Calculations with r2SCAN+D3(BJ) in GPAW 26.7.0 give the defect formation energy and gap between filled and empty levels of 8 point defects in crystals that contain indium, collected in the table below.

| crystal | crystal structure | defect | defect formation energy (eV) | gap between filled and empty levels (eV) |
|---|---|---|---|---|
| In2SeS | P-3m1 | In vacancy (next to 1 In and 3 Se), cell of 31 atoms | 3.188 | 0.00 |
| Ga3InS4 | P3m1 | In vacancy, cell of 31 atoms | 3.732 | 0.00 |
| GaInSe2 | P3m1 | Se vacancy (site 1 of 6), cell of 35 atoms | 3.569 | 0.46 |
| InSe | P6_3/mmc | Se vacancy, cell of 31 atoms | 1.436 | 0.56 |
| In4Se3S | P3m1 | Se vacancy (site 1 of 3), cell of 31 atoms | 2.650 | 0.64 |
| In2TeSe | Pmn2_1 | Se-on-Te antisite (site 1 of 2), cell of 32 atoms | -0.391 | 0.68 |
| GaInSeS | P-6m2 | In-on-Ga antisite, cell of 32 atoms | 0.147 | 1.23 |
| GaInS2 | P6_3mc | Ga-on-In antisite, cell of 32 atoms | -0.231 | 1.51 |

Where the defect formation energy is higher, the gap between filled and empty levels is mostly smaller. Not every pair fits. With a defect formation energy of 3.569 eV, the Se vacancy in GaInSe2 is ahead of the In vacancy in In2SeS at 3.188 eV, but its gap between filled and empty levels of 0.46 eV is larger than the 0.00 eV of the In vacancy in In2SeS.